### Crystals of four elements and their calculated volume per atom and formation energy

We list 10 crystals of four elements in the table below. Each row shows the volume per atom and formation energy of one crystal. These values were computed with SevenNet-l3i5 in SevenNet.

| crystal | volume per atom (Å³) | formation energy (eV/atom) |
|---|---|---|
| Si3GeC2N8 (Pm) | 9.5 | -0.213 |
| BaTiAl2O6 (P4/mmm) | 10.5 | -2.532 |
| TiRuPb2O6 (I4/m) | 12.6 | -1.624 |
| LaLuSc2O6 (I-42m) | 12.8 | -3.399 |
| TiTaSi3Ge (C2) | 14.9 | -0.468 |
| Ba2HfPbO6 (P4/mmm) | 15.6 | -2.532 |
| Al3In5P4N4 (Cm) | 18.6 | -0.216 |
| AlGa3As3P (Pm) | 22.9 | -0.409 |
| K2CuSbCl6 (Fm-3m) | 27.6 | -1.245 |
| HgSnPb4Te6 (P-3m1) | 34.0 | -0.330 |

In this table, the volume per atom and the formation energy show no clear relation. The mean volume per atom is 12.9 Å³ for the 4 crystals that contain oxygen. It is 21.2 Å³ for all other crystals.